Point defects in crystals that contain ruthenium: calculated density of states near the Fermi level and distance to the site's neighbours

Below are 16 point defects in crystals that contain ruthenium. For each one, Quantum ESPRESSO calculations at the PBE level give the density of states near the Fermi level and distance to the site's neighbours shown.

```
crystal    crystal structure                                                             defect  DOS within 0.4 eV of the Fermi level (states/eV per atom)  mean distance to neighbours (Å)
TiRu               CsCl type                                         Sc-doped, cell of 32 atoms                                                       0.28                            2.719
NiRuSi4                 Cmmm  Pt-doped, +3% biaxial strain in the (110) plane, cell of 24 atoms                                                       0.28                            2.525
Al2NiRu               P4/mmm                                         Ir-doped, cell of 32 atoms                                                       0.34                            2.739
Al3Ru2                I4/mmm                                                           16.7% Ga                                                       0.36                            2.795
Al4CuRu               P4/mmm                                                             25% Pt                                                       0.37                            2.628
Al2CoRu              Heusler                                         Zn-doped, cell of 32 atoms                                                       0.39                            2.611
LaAl2Ru2B             P4/mmm                                                              25% C                                                       0.40                            2.049
Al2NiAgRu               I4mm                                         Ir-doped, cell of 25 atoms                                                       0.45                            2.696
Ir3RuO8                 Cmmm                                                            6.25% F                                                       0.49                            2.106
RhRuO4                P2_1/c                                                           12.5% As                                                       0.52                            2.169
IrRu3O8                 Pmmm                                                            6.25% N                                                       0.60                            1.918
Ti2Al3Ru3              P-4m2                                         Pt-doped, cell of 32 atoms                                                       0.64                            2.808
LaRu3B2               P6/mmm                                                              25% Y                                                       0.72                            3.168
Ru                       hcp                                                           6.25% Co                                                       0.93                            2.662
PtRu2                   Immm                                         Pd-doped, cell of 27 atoms                                                       0.98                            2.762
RhRu4               P6_3/mmc                                                             25% Pt                                                       0.98                            2.759
```

The density of states near the Fermi level and the distance to the site's neighbours show no clear relation in this table. Split the table into the 3 crystals that contain oxygen and the rest. The mean distance to the site's neighbours is 2.064 Å in the first group and 2.686 Å in the second. The distance to the site's neighbours is largest for LaRu3B2 with 25% Y, at 3.168 Å, and smallest for IrRu3O8 with 6.25% N, at 1.918 Å.